Using VASP and vdW-DF-cx, we calculated the electron affinity and ionisation energy for 8 films with (110) faces, and the table shows the results. The atomic positions and cell shapes come from an earlier relaxation with PBEsol.

```
crystal       crystal structure             film  electron affinity (eV)  ionisation energy (eV)
BN(110)             zinc blende            7.6 Å                   4.228                    6.71
ZrPdSn(110)        half-Heusler            4.5 Å                   4.009                    4.10
ScInN2(110)              P4/mmm           11.4 Å                   3.871                    3.92
Pb2SeS(110)                P4mm           18.4 Å                   3.688                    4.49
GeSn(110)           zinc blende  4.3 Å, H-capped                   3.459                    4.95
PbSnS2(110)              P4/mmm            5.9 Å                   3.022                    4.36
SrLi4N2(110)           I4_1/amd            5.4 Å                   2.342                    2.37
NaF(110)              rock salt            6.6 Å                   2.098                    6.31
```

Sorting the crystals by electron affinity does not bring any clear order to their ionisation energies. Of all the crystals here, BN(110) has the largest electron affinity (4.228 eV) and NaF(110) the smallest (2.098 eV).